Results for substitution energy and maximum gap near the Fermi level of point defects in crystals that contain bromine

For 13 point defects in crystals that contain bromine, the substitution energy and maximum gap near the Fermi level were calculated with PBEsol using GPAW, and the values are given below.

| crystal | crystal structure | defect | substitution energy (eV) | max. gap near the Fermi level (eV) |
|---|---|---|---|---|
| Sr2H2BrCl | P4mm | Se-doped, cell of 24 atoms | 2.878 | 2.587 |
| CsBrF4 | Immm | Se-doped, cell of 24 atoms | −1.451 | 1.433 |
| PbBrF | P4/nmm | I-doped, cell of 24 atoms | 0.524 | 2.249 |
| Rb2IBr | P4/mmm | S-doped, cell of 32 atoms | 2.840 | 3.441 |
| Cs3RbI2Br2 | R-3m | Se-doped, cell of 32 atoms | 2.757 | 3.081 |
| K4BrCl3 | R-3m | Sr-doped, +1% biaxial strain in the (0001) plane, cell of 32 atoms | 0.865 | 4.238 |
| MoAsBr | – | Cl-doped, sheet, cell of 36 atoms | −0.589 | 0.727 |
| SbSeBr | Pnma | I-doped, cell of 24 atoms | 0.287 | 1.207 |
| CsCdBr3 | P6_3/mmc | Ag-doped, cell of 30 atoms | 2.060 | 2.185 |
| WAsBr | – | P-doped, sheet, cell of 36 atoms | −0.171 | 0.729 |
| LiBr | wurtzite | Cu-doped, cell of 36 atoms | 2.706 | 2.845 |
| Ag2BrCl | R-3m | Hg-doped, cell of 28 atoms | 0.431 | 0.822 |
| NaBr | rock salt | Hg-doped, cell of 32 atoms | 3.287 | 1.909 |

Crystals with a higher substitution energy tend to have a larger maximum gap near the Fermi level as well. An exception is found in Hg-doped NaBr and Sr-doped K4BrCl3: the substitution energy of Hg-doped NaBr is higher (3.287 eV against 0.865 eV), yet its maximum gap near the Fermi level is smaller (1.909 eV against 4.238 eV). Of all entries, Hg-doped NaBr has the highest substitution energy, at 3.287 eV, while Se-doped CsBrF4 has the lowest, at −1.451 eV. The energies listed are those of neutral defects, with the atoms added or removed taken from or given to the pure elements.